Crystals that contain copper: density of states near the Fermi level, maximum atomic spin moment, Fermi velocity and degree of spin polarisation near the Fermi level

The data cover 7 crystals that contain copper. Their density of states near the Fermi level, maximum atomic spin moment, Fermi velocity and degree of spin polarisation near the Fermi level were computed in VASP at the MS2 level. These calculations start from structures relaxed with PBEsol.

| crystal | structure | DOS within 0.2 eV of the Fermi level (states/eV per atom) | max. spin moment of an atom (μB) | mean Fermi velocity (×10⁵ m/s) | degree of spin polarisation (%) |
|---|---|---|---|---|---|
| MnGa2Cu | P4/mmm | 0.34 | 2.5 | 5.8 | 21.40 |
| CoCuAg2 | Pmm2 | 0.36 | 2.0 | 6.2 | 23.77 |
| CoCu3 | R-3m | 0.42 | 1.8 | 6.1 | 29.52 |
| Cu2NCl | P3m1 | 0.58 | 0.3 | 3.1 | 32.55 |
| Cu2PtRh | P4/mmm | 1.00 | 0.8 | 3.0 | 37.17 |
| CoNiCuPt | Pmmm | 0.58 | 2.0 | 4.7 | 42.66 |
| CoNi2Cu | I-4m2 | 0.74 | 1.9 | 3.3 | 54.83 |

The Fermi velocity and the density of states near the Fermi level tend to move in opposite directions. Where the Fermi velocity is higher, the density of states near the Fermi level is mostly lower. CoCuAg2 and MnGa2Cu form an exception. The Fermi velocity of CoCuAg2 is 6.2 ×10⁵ m/s, against 5.8 ×10⁵ m/s for MnGa2Cu. The density of states near the Fermi level of CoCuAg2 is 0.36 states/eV per atom, which is higher than the 0.34 states/eV per atom of MnGa2Cu. Among these crystals, the Fermi velocity is highest for CoCuAg2 (6.2 ×10⁵ m/s). It is lowest for Cu2PtRh (3.0 ×10⁵ m/s).